Each of the 15 crystals that contain tin in the table was calculated with LDA in CP2K, and the columns give the resulting shear modulus, elastic constant C11, longitudinal speed of sound and mean nearest-neighbour distance.

<table>
<tr><th>crystal</th><th>structure</th><th>shear modulus (GPa)</th><th>C11 (GPa)</th><th>longitudinal speed of sound (km/s)</th><th>mean nearest-neighbour distance (Å)</th></tr>
<tr><td>RbKSn2O3</td><td>R-3m</td><td>22.4</td><td>97.46</td><td>3.785</td><td>2.290</td></tr>
<tr><td>La3Sn</td><td>Cu3Au type</td><td>26.3</td><td>75.25</td><td>3.422</td><td>3.497</td></tr>
<tr><td>SnSiO4</td><td>F-43m</td><td>25.3</td><td>126.93</td><td>7.299</td><td>1.647</td></tr>
<tr><td>GeSn</td><td>rock salt</td><td>22.8</td><td>147.63</td><td>3.723</td><td>2.829</td></tr>
<tr><td>Si3Sn2C</td><td>P3m1</td><td>48.5</td><td>146.11</td><td>5.703</td><td>2.190</td></tr>
<tr><td>La2SnPbO6</td><td>R-3</td><td>41.8</td><td>217.28</td><td>4.515</td><td>2.154</td></tr>
<tr><td>GeSnSeS</td><td>P3m1</td><td>16.4</td><td>59.20</td><td>3.186</td><td>2.614</td></tr>
<tr><td>CsSnAs</td><td>P6_3mc</td><td>18.2</td><td>53.08</td><td>3.203</td><td>2.958</td></tr>
<tr><td>SnC</td><td>zinc blende</td><td>105.2</td><td>237.17</td><td>6.330</td><td>2.147</td></tr>
<tr><td>Sn6SeS5</td><td>P-3m1</td><td>36.7</td><td>111.25</td><td>4.483</td><td>2.856</td></tr>
<tr><td>GeSn2C</td><td>P3m1</td><td>42.1</td><td>129.24</td><td>4.607</td><td>2.285</td></tr>
<tr><td>Sn2TeS</td><td>R-3m</td><td>34.2</td><td>100.90</td><td>4.044</td><td>2.935</td></tr>
<tr><td>SnPbSeS</td><td>R3m</td><td>36.1</td><td>106.93</td><td>3.889</td><td>2.894</td></tr>
<tr><td>GeSnTe2</td><td>P4/mmm</td><td>38.8</td><td>102.13</td><td>3.984</td><td>3.038</td></tr>
<tr><td>Si6SnC</td><td>R3m</td><td>63.2</td><td>196.98</td><td>7.394</td><td>2.142</td></tr>
</table>

Of all entries, SnC has the highest shear modulus, 105.2 GPa, and GeSnSeS the lowest, 16.4 GPa. The longitudinal speed of sound generally follows the shear modulus: a higher shear modulus mostly comes with a higher longitudinal speed of sound. Compare GeSnTe2 and SnSiO4: the shear modulus is 38.8 GPa for GeSnTe2 and 25.3 GPa for SnSiO4, yet the longitudinal speed of sound of GeSnTe2, 3.984 km/s, is lower than that of SnSiO4, 7.299 km/s. Averaged over the 4 crystals that contain carbon, the shear modulus is 64.8 GPa, compared with 29.0 GPa for the rest.